The table below lists the calculated formation energy and Young's modulus of 10 crystals of space group C222. All values were obtained with PET-OMat-S in UPET 0.3.1.

```
crystal       formation energy (eV/atom)  Young's modulus (GPa)
Si11Sn                              0.34                  79.34
AuPtGe8                             0.00                  66.90
ZnPtSn8                            -0.12                  40.33
Sc2NbVAl4Sb4                       -0.21                 119.09
Al8Cu3Pt                           -0.28                  58.35
TaNb2Ge6                           -0.31                 229.16
Hf3TiSi8                           -0.47                 218.85
Al3As2P                            -0.53                 104.53
ZrTiNb2Si8                         -0.54                 274.52
Ti3MoN2                            -1.10                 218.20
```

The table points to an inverse tendency: the formation energy mostly declines as the Young's modulus grows. One departure from the rule concerns Si11Sn and ZnPtSn8. Although Si11Sn has the higher Young's modulus (79.34 GPa, compared with 40.33 GPa), its formation energy of 0.34 eV/atom is higher than the -0.12 eV/atom of ZnPtSn8.

A further departure from the trend concerns TaNb2Ge6 and Al3As2P. Although the Young's modulus of TaNb2Ge6 is higher, at 229.16 GPa compared with 104.53 GPa, its formation energy is higher, with -0.31 eV/atom against -0.53 eV/atom for Al3As2P. The spread in Young's modulus is bounded by ZnPtSn8, at 40.33 GPa, and ZrTiNb2Si8, at 274.52 GPa.